Values of lattice parameter c and volume per atom in a set of crystals of space group P6_222

Below are optB88-vdW values of lattice parameter c and volume per atom for 6 crystals of space group P6_222, all calculated with VASP.

| crystal | c (Å) | volume per atom (Å³) |
|---|---|---|
| MoPb2 | 7.63 | 22.6 |
| NbGe2 | 6.82 | 16.5 |
| NbSi2 | 6.63 | 15.0 |
| TaSi2 | 6.60 | 14.8 |
| WSi2 | 6.66 | 13.8 |
| MoSi2 | 6.62 | 13.7 |

Of all entries, MoPb2 has the largest volume per atom, at 22.6 Å³, and MoSi2 the smallest volume per atom, at 13.7 Å³. A larger volume per atom mostly goes with a larger lattice parameter c, though not in every case. NbSi2 runs against this trend: its volume per atom is larger than that of WSi2 (15.0 Å³ against 13.8 Å³), yet its lattice parameter c is smaller (6.63 Å against 6.66 Å).